**Summary of longitudinal speed of sound, formation energy and transverse speed of sound across crystals that contain hafnium**

For 7 crystals that contain hafnium, the table lists longitudinal speed of sound, formation energy and transverse speed of sound. These are calculated values, obtained with SevenNet-0 in SevenNet.

```
crystal              longitudinal speed of sound (km/s)  formation energy (eV/atom)  transverse speed of sound (km/s)
Ba3HfO5 (I4/mcm)                                    3.8                     -2.9194                              2.02
Na6Li2HfO6 (P1)                                     5.3                     -1.8835                              3.00
Sr3Hf2NbO9 (P-3m1)                                  6.1                     -3.1638                              3.28
Zr3HfO8 (P1)                                        6.4                     -3.4311                              3.48
Sc4ZrHfO10 (Amm2)                                   7.1                     -3.5559                              3.57
Sr3HfSn2O9 (P4/mmm)                                 6.3                     -2.6197                              3.61
Hf2Ti2NbC5 (Imm2)                                   7.2                     -0.8640                              4.07
```

As far as this table goes, knowing the formation energy of a crystal tells you little about its transverse speed of sound. Of all the crystals here, Hf2Ti2NbC5 has the highest formation energy (-0.8640 eV/atom) and Sc4ZrHfO10 the lowest (-3.5559 eV/atom).